For 8 crystals that contain hydrogen, the mean nearest-neighbour distance and static permittivity were calculated with r2SCAN, using the unnamed plane-wave code, and the results are collected in the table.

| crystal | structure | mean nearest-neighbour distance (Å) | static relative permittivity |
|---|---|---|---|
| Ac2PH2Br | P-3m1 | 2.7205 | 15 |
| K2HF | P4/mmm | 2.7182 | 6 |
| La2HSeSF | P3m1 | 2.6287 | 17 |
| La2HS2F | P-6m2 | 2.6025 | 17 |
| MgH2 | rutile | 1.9323 | 9 |
| LiHS | Ama2 | 1.7243 | 5 |
| LuHO2 | Pmn2_1 | 1.4616 | 12 |
| Ca2AsH3O6 | P-62m | 1.4440 | 27 |

For this set of crystals, knowing the static permittivity says little about the mean nearest-neighbour distance. The highest static permittivity in this set belongs to Ca2AsH3O6 (27) and the lowest to LiHS (5).